The entries of the following table give the ionisation energy, maximum atomic spin moment, surface energy and electron affinity of 6 films with (11-20) faces, as computed with PBEsol in the unnamed code.

```
crystal           crystal structure    film  ionisation energy (eV)  max. spin moment of an atom (μB)  surface energy (J/m²)  electron affinity (eV)
Gd2O3(11-20)                  P-3m1   7.4 Å                    4.05                             6.826                  1.348                     1.7
CaFeSO(11-20)                P6_3mc   5.6 Å                    4.08                             2.915                  0.559                     3.9
NaCrS2(11-20)                  R-3m   7.1 Å                    3.97                             2.693                  0.882                     3.9
Mn3Cd2Te5(11-20)                R3m   9.0 Å                    4.56                             4.293                  0.322                     4.5
CsNiCl3(11-20)             P6_3/mmc  14.2 Å                    5.30                             1.439                  0.182                     4.7
MnNiF6(11-20)                   R-3  12.4 Å                    7.98                             2.657                  0.911                     7.9
```

In these crystals, a larger maximum atomic spin moment generally goes along with a smaller electron affinity. Comparing Mn3Cd2Te5(11-20) with NaCrS2(11-20) shows a departure from the tendency: Mn3Cd2Te5(11-20) has the larger maximum atomic spin moment (4.293 μB versus 2.693 μB) but the larger electron affinity (4.5 eV versus 3.9 eV).